Below are 13 films with (110) faces. Their electron affinity, band gap and ionisation energy come from calculations with WC, run in GPAW. The atomic positions and cell shapes had already been relaxed with r2SCAN. The present calculations start from those structures.

```
crystal       crystal structure    film  electron affinity (eV)  band gap (eV)  ionisation energy (eV)
ZrSiO4(110)            I4_1/amd   9.4 Å                    3.61          4.188                   7.795
BeS(110)            zinc blende  20.7 Å                    2.27          4.159                   6.424
LiSi2N3(110)             Cmc2_1   9.2 Å                    1.80          3.643                   5.440
CsTlICl(110)               P4mm   6.8 Å                    1.59          3.424                   5.012
TiO2(110)              I4_1/amd   6.7 Å                    4.34          2.200                   6.537
Ga2InP3(110)             Cmc2_1  11.6 Å                    3.88          1.500                   5.375
AgInTe2(110)              I-42d   6.8 Å                    4.28          0.993                   5.271
GaAs(110)           zinc blende   8.0 Å                    4.00          0.979                   4.983
Mg2Si(110)         antifluorite   9.0 Å                    3.36          0.473                   3.831
ZnSnAs2(110)              I-42d   8.3 Å                    4.43          0.458                   4.885
BeSiAs2(110)              I-42d  11.3 Å                    4.76          0.438                   5.194
TiRuTe(110)        half-Heusler  10.7 Å                    3.83          0.257                   4.085
Al4CO4(110)              Cmc2_1   9.6 Å                    3.96          0.206                   4.163
```

For the band gap, the two ends of the range are ZrSiO4(110) and Al4CO4(110). ZrSiO4(110) sits at the top with 4.188 eV, and Al4CO4(110) sits at the bottom with 0.206 eV. The ionisation energy and the band gap tend to move together. A crystal with a higher ionisation energy usually has a larger band gap as well.

The tendency does not hold everywhere. Take TiO2(110) and LiSi2N3(110). The ionisation energy of TiO2(110) is 6.537 eV and that of LiSi2N3(110) is 5.440 eV, so TiO2(110) has the higher ionisation energy. Even so, the band gap of TiO2(110) is smaller than that of LiSi2N3(110), 2.200 eV compared with 3.643 eV. Another exception is Ga2InP3(110) compared with CsTlICl(110). Ga2InP3(110) has the higher ionisation energy, 5.375 eV against 5.012 eV. Yet its band gap is smaller, 1.500 eV compared with 3.424 eV. The ionisation energy alone does not fix the band gap. BeS(110) and TiO2(110) have a similar ionisation energy, 6.424 eV and 6.537 eV, and still a clearly different band gap, 4.159 eV and 2.200 eV.